### A comparison of defect formation energy, maximum shift of a host atom, gap between filled and empty levels and outward shift of the neighbours across point defects in crystals that contain selenium

The table below lists the defect formation energy, maximum shift of a host atom, gap between filled and empty levels and outward shift of the neighbours of 9 point defects in crystals that contain selenium, all calculated with r2SCAN in VASP 6.6.1.

| crystal | crystal structure | defect | defect formation energy (eV) | max. shift of a host atom (Å) | gap between filled and empty levels (eV) | mean outward shift of neighbours (Å) |
|---|---|---|---|---|---|---|
| Hg6Te3Se2S | P3m1 | Hg vacancy (site 6 of 6), cell of 35 atoms | 1.66 | 0.290 | 0.00 | −0.16 |
| MgHgTeSe | R3m | Mg vacancy, cell of 27 atoms | 3.85 | 0.352 | 0.00 | −0.02 |
| SnPb4Te3Se2 | R3m | Te vacancy (site 3 of 3), cell of 29 atoms | 2.19 | 0.526 | 0.70 | −0.16 |
| NaCuSe | P4/nmm | Na vacancy, cell of 23 atoms | 1.58 | 0.102 | 0.00 | −0.04 |
| Cd3Hg3Se5S | P3m1 | S-on-Hg antisite (site 2 of 3), cell of 36 atoms | 2.23 | 0.240 | 0.56 | −0.05 |
| Zn6TeSe3S2 | Pm | S vacancy (site 2 of 2), cell of 23 atoms | 4.04 | 0.690 | 1.34 | −0.05 |
| Mg2Cd2TeSe3 | Pmm2 | Cd-on-Te antisite, cell of 32 atoms | 3.24 | 0.843 | 1.13 | −0.05 |
| Al2Se3 | Cc | Se vacancy (site 3 of 3), cell of 29 atoms | 2.77 | 1.221 | 2.47 | 0.09 |
| Zn3CdSeS3 | P3m1 | Se vacancy, cell of 31 atoms | 1.59 | 0.547 | 1.85 | −0.26 |

If the table is split into the 3 crystals that contain mercury and the remainder, the mean gap between filled and empty levels is 0.19 eV for the first group and 1.25 eV for the second. In most cases a larger maximum shift of a host atom goes with a larger gap between filled and empty levels. One exception concerns the Mg vacancy in MgHgTeSe and the S-on-Hg antisite in Cd3Hg3Se5S. The maximum shift of a host atom is larger for the Mg vacancy in MgHgTeSe (0.352 Å) than for the S-on-Hg antisite in Cd3Hg3Se5S (0.240 Å), while the gap between filled and empty levels of the Mg vacancy in MgHgTeSe, at 0.00 eV, is smaller than that of the S-on-Hg antisite in Cd3Hg3Se5S, at 0.56 eV.

Only neutral defects are considered, and their energies assume that atoms are exchanged with the pure elements.